# Data brief: mean nearest-neighbour distance and density of crystals with the cubic perovskite structure

Using VASP 6.6.1, r2SCAN+rVV10 calculations were carried out for 14 crystals with the cubic perovskite structure. The table holds their calculated mean nearest-neighbour distance and density.

```
crystal	mean nearest-neighbour distance (Å)	density (g/cm³)
TlCdCl3	2.79	5.13
NaCdF3	2.36	3.87
BaZrO3	2.28	6.18
LaFeTe3	2.83	6.71
TiBiO3	2.13	8.34
RbCdCl3	2.81	3.63
CsCaBr3	3.07	3.77
CsCdF3	2.42	5.65
MnBiO3	2.09	9.01
BaMoO3	2.18	7.14
KWO3	2.12	7.47
MoPbO3	2.16	9.19
CsCaCl3	2.91	2.99
RbWO3	2.15	8.46
```

Where the mean nearest-neighbour distance was larger, the density was usually lower. An exception appeared between LaFeTe3 and NaCdF3. The mean nearest-neighbour distance was 2.83 Å for LaFeTe3 and 2.36 Å for NaCdF3, but the density was 6.71 g/cm³ and 3.87 g/cm³, so the density of LaFeTe3 was higher.

For the 7 entries that contain oxygen, the mean density came to 7.97 g/cm³. For the others it came to 4.54 g/cm³. Across the table, the density ranged from 2.99 g/cm³ for CsCaCl3 to 9.19 g/cm³ for MoPbO3. For LaFeTe3 the mean nearest-neighbour distance was 2.83 Å and the density 6.71 g/cm³. For RbCdCl3 the mean nearest-neighbour distance was close, at 2.81 Å, but the density was 3.63 g/cm³.